Tabulated formation energy and density of states near the Fermi level of crystals of space group Pmm2

For 9 crystals of space group Pmm2, the formation energy and density of states near the Fermi level were calculated with LDA in GPAW. The values are collected in the following table.

| crystal | formation energy (eV/atom) | DOS within 0.2 eV of the Fermi level (states/eV per atom) |
|---|---|---|
| CsTiSeS | -1.0700 | 0.8 |
| RbTiSeS | -1.0637 | 0.8 |
| KTiSeS | -1.0852 | 0.7 |
| HfTa2NbSi4 | -0.3805 | 0.4 |
| ZrHfTa2Si4 | -0.3897 | 0.4 |
| HfTiTa2Si4 | -0.4097 | 0.4 |
| Ag3Pd3Sn2 | -0.2650 | 0.4 |
| Mg3ZnPt3Sn | -0.4317 | 0.4 |
| Ag3Au3Sn2 | -0.0831 | 0.3 |

With -0.0831 eV/atom, the formation energy of Ag3Au3Sn2 is the highest in the table. That of KTiSeS, -1.0852 eV/atom, is the lowest. Crystals with a higher formation energy tend to have a lower density of states near the Fermi level. The trend does not hold for RbTiSeS and KTiSeS. Although the formation energy of RbTiSeS is higher, at -1.0637 eV/atom compared with -1.0852 eV/atom, its density of states near the Fermi level is higher: 0.8 states/eV per atom against 0.7 states/eV per atom. When one element is exchanged for the next member further down its group, as in KTiSeS -1.0852 eV/atom, RbTiSeS -1.0637 eV/atom, CsTiSeS -1.0700 eV/atom, the formation energy changes direction along the way.